## Band gap, density and bulk modulus across a set of crystals that contain beryllium

The table below gives the band gap, density and bulk modulus of 15 crystals that contain beryllium, calculated with LDA in VASP.

| crystal | band gap (eV) | density (g/cm³) | bulk modulus (GPa) |
|---|---|---|---|
| BeAu (P2_13) | 0.0 | 13.8 | 178 |
| BeAu (CsCl type) | 0.0 | 13.9 | 179 |
| Be5Pd (F-43m) | 0.0 | 4.9 | 163 |
| Be5Co (F-43m) | 0.0 | 3.8 | 164 |
| Be5Pt (F-43m) | 0.2 | 7.8 | 184 |
| BePbN2 (I-42d) | 0.2 | 8.7 | 153 |
| MgBe2As2 (P-3m1) | 0.3 | 4.2 | 85 |
| MgBe2P2 (P-3m1) | 0.5 | 2.5 | 97 |
| Be2C (antifluorite) | 1.2 | 2.5 | 216 |
| ZnBeSe2 (P-4m2) | 2.4 | 5.1 | 78 |
| Be3CdSe3S (R3m) | 2.5 | 4.6 | 79 |
| ZnBe3Se4 (P-43m) | 2.5 | 4.8 | 81 |
| BeGeN2 (I-42d) | 3.1 | 5.0 | 213 |
| MgBe2N2 (P-3m1) | 4.2 | 3.2 | 205 |
| BeCl2 (CdI2 type) | 5.7 | 2.7 | 35 |

For this set of crystals, bulk modulus and band gap appear to be unrelated.